Here I collect 6 crystals of space group Pmm2 together with their maximum zone-centre phonon frequency without LO shift, Fermi velocity and product of resistivity and mean free path. All values come from my own PBEsol calculations in the unnamed plane-wave code.

<table>
<tr><th>crystal</th><th>max. phonon at Γ, no LO shift (cm⁻¹)</th><th>mean Fermi velocity (×10⁵ m/s)</th><th>resistivity × mean free path (×10⁻¹⁶ Ω m²)</th></tr>
<tr><td>In3Au</td><td>131</td><td>12.4</td><td>7.2</td></tr>
<tr><td>PtRuW2</td><td>202</td><td>4.3</td><td>8.3</td></tr>
<tr><td>PtRhMo2</td><td>230</td><td>5.3</td><td>8.6</td></tr>
<tr><td>AgIrWMo</td><td>239</td><td>3.9</td><td>9.8</td></tr>
<tr><td>NiPdSi2</td><td>390</td><td>6.3</td><td>12.9</td></tr>
<tr><td>W2SiC</td><td>651</td><td>3.4</td><td>14.0</td></tr>
</table>

At one end of the range in maximum zone-centre phonon frequency without LO shift stands W2SiC with 651 cm⁻¹, at the other In3Au with 131 cm⁻¹. In this table the order by maximum zone-centre phonon frequency without LO shift and the order by product of resistivity and mean free path agree completely.